The following table holds results for 9 point defects in crystals that contain lanthanum, namely their distance to the site's neighbours and change in volume per atom. These were computed with SevenNet-0 in SevenNet 0.13.0.

| crystal | crystal structure | defect | mean distance to neighbours (Å) | change in volume (%) |
|---|---|---|---|---|
| LiLaTi2O6 | Pmm2 | Hf-doped, cell of 40 atoms | 2.07 | 1.546 |
| La2Zr2O7 | Fd-3m | Ce-doped, cell of 44 atoms | 2.53 | −0.372 |
| Ba2LaRuO6 | R-3 | 25% Ir | 1.99 | 0.013 |
| LaCuO2 | R-3m | H-doped, cell of 32 atoms | 1.56 | −0.644 |
| LaLuTa2O8 | C2 | Hf-doped, cell of 24 atoms | 2.02 | 1.204 |
| La2AuPt | Amm2 | 8.33% Sr | 3.24 | 0.359 |
| LaCuSO | P4/nmm | As-doped, cell of 32 atoms | 2.41 | 1.124 |
| SrLaCuO4 | I4mm | 25% N | 2.15 | 1.665 |
| LaRu2Si2 | I4/mmm | As-doped, cell of 25 atoms | 2.54 | 0.593 |

There is no clear connection here between the distance to the site's neighbours and the change in volume per atom. For Ce-doped La2Zr2O7 the distance to the site's neighbours is 2.53 Å, and for As-doped LaRu2Si2 it is 2.54 Å, which is almost the same. The change in volume per atom, on the other hand, is −0.372 % for Ce-doped La2Zr2O7 and 0.593 % for As-doped LaRu2Si2.